Calculated mean nearest-neighbour distance and formation energy of crystals of space group C2/m that contain tellurium

Listed below are the calculated mean nearest-neighbour distance and formation energy of 7 crystals of space group C2/m that contain tellurium. The calculations were done with PBEsol in VASP 6.6.1. No calculation is needed for the mean atomic mass, which follows from the formula.

```
crystal      mean nearest-neighbour distance (Å)  mean atomic mass (u)  formation energy (eV/atom)
ZnPb4Te5                                   3.039                 153.2                     -0.3018
Rh3Te4                                     2.630                 117.0                     -0.3974
Ge3Sn2Te5                                  2.965                 109.3                     -0.1526
HgPb4Te5                                   3.134                 166.7                     -0.2859
Ge3SnTe2Se2                                2.849                  93.7                     -0.1855
CdPb4Te5                                   3.124                 157.9                     -0.3439
Mg3Te2Se                                   2.831                  67.8                     -0.9467
```

Looking down the table, one sees that the mean atomic mass mostly follows the mean nearest-neighbour distance: crystals with a larger mean nearest-neighbour distance usually have a higher mean atomic mass. A comparison of Ge3SnTe2Se2 with Rh3Te4 runs against this tendency: Ge3SnTe2Se2 has a larger mean nearest-neighbour distance (2.849 Å against 2.630 Å), and yet its mean atomic mass, 93.7 u, is lower than the 117.0 u of Rh3Te4.

The series ZnPb4Te5 3.039 Å, CdPb4Te5 3.124 Å, HgPb4Te5 3.134 Å differs in a single element, taken from successive rows of one group, and the mean nearest-neighbour distance grows steadily along it. Among the crystals in the table, HgPb4Te5 has the largest mean nearest-neighbour distance (3.134 Å) and Rh3Te4 has the smallest mean nearest-neighbour distance (2.630 Å).